Crystals that contain indium: computed formation energy, density of states near the Fermi level, mean nearest-neighbour distance and Fermi velocity

For 9 crystals that contain indium we compute the formation energy, density of states near the Fermi level, mean nearest-neighbour distance and Fermi velocity with PBEsol in VASP. The table gives the values.

| crystal | formation energy (eV/atom) | DOS within 0.2 eV of the Fermi level (states/eV per atom) | mean nearest-neighbour distance (Å) | mean Fermi velocity (×10⁵ m/s) |
|---|---|---|---|---|
| In2CO (P3m1) | −0.094 | 0.2 | 2.1853 | 4.3 |
| InCuPd2 (P-6m2) | −0.044 | 0.2 | 2.5706 | 5.2 |
| TaInNi2 (Heusler) | −0.208 | 0.6 | 2.6413 | 3.6 |
| In2CuAg (P-3m1) | 0.033 | 0.4 | 2.6634 | 10.4 |
| In2CoCu (P4/mmm) | 0.093 | 0.4 | 2.6995 | 5.8 |
| InPt2Ir (P4/mmm) | −0.166 | 0.7 | 2.7764 | 4.7 |
| InCuAg2 (I-4m2) | 0.006 | 0.3 | 2.8467 | 12.2 |
| GaIn2 (Fmmm) | 0.026 | 0.4 | 3.0240 | 12.2 |
| GaIn2 (I4/mmm) | 0.027 | 0.4 | 3.0816 | 11.4 |

Sorting by Fermi velocity, we find that the formation energy mostly rises along with it. InCuAg2 departs from this tendency. Its Fermi velocity is higher than that of In2CoCu (12.2 ×10⁵ m/s against 5.8 ×10⁵ m/s), but its formation energy is lower (0.006 eV/atom against 0.093 eV/atom).